### Defect formation energy and gap between filled and empty levels across a set of point defects in crystals that contain silicon

The values in this table were calculated, not taken from elsewhere: defect formation energy and gap between filled and empty levels for 9 point defects in crystals that contain silicon, from PBE runs in VASP.

\begin{tabular}{lrrrr}
\hline
crystal & crystal structure & defect & defect formation energy (eV) & gap between filled and empty levels (eV) \\
\hline
Si & diamond & F interstitial, cell of 33 atoms & -1.360 & 0.000 \\
SiGe3Sn2N8 & R-3m & N vacancy (next to 2 Ge, 1 Si and 1 Sn), cell of 27 atoms & 1.551 & 0.000 \\
Si3Ge5 & P3m1 & Si vacancy (site 1 of 3), cell of 31 atoms & 2.244 & 0.000 \\
Si5GeSn2 & Cm & Si interstitial, cell of 33 atoms & 2.458 & 0.084 \\
SiC & P6\_3mc & H interstitial, +1.2\% biaxial strain in the (0001) plane, cell of 33 atoms & 3.073 & 0.000 \\
Si2GeO6 & C2 & Ge-on-Si antisite, cell of 36 atoms & 3.606 & 4.289 \\
SnSiO4 & P-42\_1m & O vacancy (next to 2 Si and 1 Sn), cell of 23 atoms & 3.877 & 1.678 \\
Zn4SiGeO8 & I-4 & O vacancy (next to 1 Si), cell of 41 atoms & 4.876 & 2.113 \\
Si2SnC3 & Cm & C-on-Si antisite (site 3 of 4), cell of 24 atoms & 4.894 & 0.538 \\
\hline
\end{tabular}

There was a general tendency for a higher defect formation energy to go with a larger gap between filled and empty levels. This did not hold for the C-on-Si antisite in Si2SnC3 compared with the Ge-on-Si antisite in Si2GeO6. With a higher defect formation energy of 4.894 eV against 3.606 eV, the C-on-Si antisite in Si2SnC3 still had a smaller gap between filled and empty levels, 0.538 eV against 4.289 eV. For the 3 crystals that contain oxygen, the gap between filled and empty levels averaged 2.693 eV, compared with 0.104 eV for the remaining ones.

Defect energies were computed for neutral defects, with atoms exchanged with the pure elements.